Calculations with rSCAN in VASP supply the minimum direct gap, mean nearest-neighbour distance and density of 16 crystals that contain oxygen, and these values make up the table below.

| crystal | structure | minimum direct gap (eV) | mean nearest-neighbour distance (Å) | density (g/cm³) |
|---|---|---|---|---|
| Sr2NbAlO6 | P4/mmm | 1.3 | 2.08 | 5.337 |
| GeSn3O8 | P2 | 2.1 | 1.96 | 6.923 |
| Li2PdO2 | Immm | 2.1 | 1.95 | 4.945 |
| MgZnO2 | R3m | 2.2 | 1.96 | 4.291 |
| Ti2N2O | Cmc2_1 | 2.4 | 1.85 | 2.825 |
| Rb2NbSbO6 | Fm-3m | 2.5 | 2.18 | 6.079 |
| Ba2SrTi3O9 | P4mm | 2.6 | 2.09 | 5.724 |
| TiSnPb2O6 | I4mm | 3.1 | 2.07 | 8.713 |
| Ba2NaIO6 | Fm-3m | 3.3 | 2.13 | 6.013 |
| Ba2ZrSnO6 | P4/mmm | 3.3 | 2.24 | 6.679 |
| ZrTiPb2O6 | P4mm | 3.3 | 2.03 | 7.899 |
| KTcO4 | I4_1/a | 3.7 | 1.89 | 3.355 |
| Ba3Zr2SnO9 | P-3m1 | 4.6 | 2.25 | 6.524 |
| AlAsO4 | P3_221 | 5.0 | 1.69 | 3.346 |
| NaClO3 | P2_1/m | 5.7 | 1.67 | 2.638 |
| SiO2 | Ima2 | 6.7 | 1.60 | 1.855 |

Of the crystals in the table, TiSnPb2O6 has the highest density, at 8.713 g/cm³, and SiO2 the lowest, at 1.855 g/cm³. On the whole, crystals with a higher density also have a larger mean nearest-neighbour distance.

Consider, as a counterexample, GeSn3O8 and Ba2SrTi3O9. The density is 6.923 g/cm³ for GeSn3O8 and 5.724 g/cm³ for Ba2SrTi3O9, whereas the mean nearest-neighbour distance is 1.96 Å and 2.09 Å, so the mean nearest-neighbour distance of GeSn3O8 is smaller despite its higher density. If we separate the 4 crystals that contain tin from the rest, we find a mean density of 7.210 g/cm³ for them and of 4.526 g/cm³ for the others.